For 20 crystals of three elements, longitudinal speed of sound and Poisson's ratio were computed. The method was MACE-MPA-0, and the program was MACE 0.3.16. The table shows the results.

| crystal | longitudinal speed of sound (km/s) | Poisson's ratio |
|---|---|---|
| NiPtSi (Pm) | 4.60 | 0.3741 |
| NiPd7B4 (Cm) | 5.11 | 0.3721 |
| Ti3AlO6 (R3) | 8.10 | 0.3703 |
| Zn2AlCu5 (I4/mmm) | 4.69 | 0.3483 |
| LaTeO (Cmce) | 3.71 | 0.3400 |
| ZnCd3O4 (Pm-3m) | 5.08 | 0.3387 |
| Al5As4P (R3m) | 6.33 | 0.3153 |
| GaIn4Sb5 (Imm2) | 3.52 | 0.3054 |
| AlIn3O6 (R3) | 6.38 | 0.3015 |
| TiMo3N4 (P-3m1) | 8.82 | 0.3014 |
| MgGa2O4 (R3m) | 7.14 | 0.2978 |
| LaCd2Ge2 (P-3m1) | 3.75 | 0.2905 |
| Co2Ni2Rh (Immm) | 6.02 | 0.2883 |
| Hf2AlC (Imm2) | 4.61 | 0.2687 |
| LuAl2N3 (Immm) | 7.37 | 0.2638 |
| ZrTaSi2 (Pm) | 6.08 | 0.2546 |
| Sc2PBr3 (P4/mmm) | 4.93 | 0.2466 |
| Na4Cl3F (Pm-3m) | 4.56 | 0.2334 |
| Na2TiO3 (Immm) | 7.77 | 0.2211 |
| BeTeO4 (I-4) | 3.77 | 0.2086 |

NiPtSi has the highest Poisson's ratio in the table, 0.3741. The lowest Poisson's ratio belongs to BeTeO4, with 0.2086. The Poisson's ratio and the longitudinal speed of sound show no clear relation in this table.